For 8 crystals that contain magnesium I ran PBEsol calculations in SIESTA. The table shows the resulting volume per atom and band gap.

| crystal | structure | volume per atom (Å³) | band gap (eV) |
|---|---|---|---|
| MgF2 | Pa-3 | 10.28 | 6.6 |
| Mg3HgSe2S2 | Amm2 | 25.38 | 1.5 |
| MgZnCd2O4 | Cmc2_1 | 14.01 | 0.6 |
| Mg3Cu5O8 | Pm | 11.57 | 0.0 |
| MgMoO3 | Cmcm | 9.86 | 0.0 |
| RbMg2AsSe | I-4m2 | 32.11 | 0.6 |
| La2Mg5Cd3 | C222 | 25.40 | 0.0 |
| MgTe2 | Pa-3 | 29.07 | 1.0 |

RbMg2AsSe has the largest volume per atom in the table at 32.11 Å³, and MgMoO3 has the smallest volume per atom at 9.86 Å³. I can't see any clear relation between the volume per atom and the band gap in this table. Taking only the 3 crystals that contain oxygen, the average volume per atom is 11.81 Å³. The remaining crystals average 24.45 Å³.